This step of the workflow collects the density of states near the Fermi level and work function of 14 films with (10-10) faces, each calculated with HSE06 using the unnamed code. The crystal structures used here were relaxed beforehand with r2SCAN.

| crystal | crystal structure | film | DOS within 0.2 eV of the Fermi level (states/eV per atom) | work function (eV) |
|---|---|---|---|---|
| Ba2Sr7(10-10) | P-3m1 | 11.6 Å | 1.390 | 2.39 |
| ZrO(10-10) | P-62m | 12.1 Å | 0.342 | 3.67 |
| Ti2GaC(10-10) | P6_3/mmc | 13.2 Å | 0.358 | 3.74 |
| Zn2Al7(10-10) | P-31m | 8.5 Å | 0.274 | 3.79 |
| MgGa3Ni4(10-10) | R-3m | 5.9 Å | 0.374 | 4.03 |
| Nb2Al3Ni(10-10) | P6_3/mmc | 4.4 Å | 0.560 | 4.14 |
| Nb2Al3Cu(10-10) | P6_3/mmc | 13.3 Å | 0.313 | 4.17 |
| Ni2Cu7(10-10) | P-31m | 15.0 Å | 0.302 | 4.21 |
| Ta2AlC(10-10) | P6_3/mmc | 8.0 Å | 0.400 | 4.28 |
| Mo2C(10-10) | P-31m | 4.5 Å | 0.708 | 4.28 |
| Ti3In3Ir2(10-10) | P-62m | 6.3 Å | 0.453 | 4.34 |
| Ti3Sn(10-10) | P6_3/mmc | 15.2 Å | 0.801 | 4.36 |
| Ag2Pd7(10-10) | P-31m | 8.3 Å | 0.869 | 4.55 |
| CrAg2O2(10-10) | P-3m1 | 10.1 Å | 0.108 | 4.79 |

The highest density of states near the Fermi level in the table belongs to Ba2Sr7(10-10) (1.390 states/eV per atom), and the lowest to CrAg2O2(10-10) (0.108 states/eV per atom). There is no clear connection here between the work function and the density of states near the Fermi level.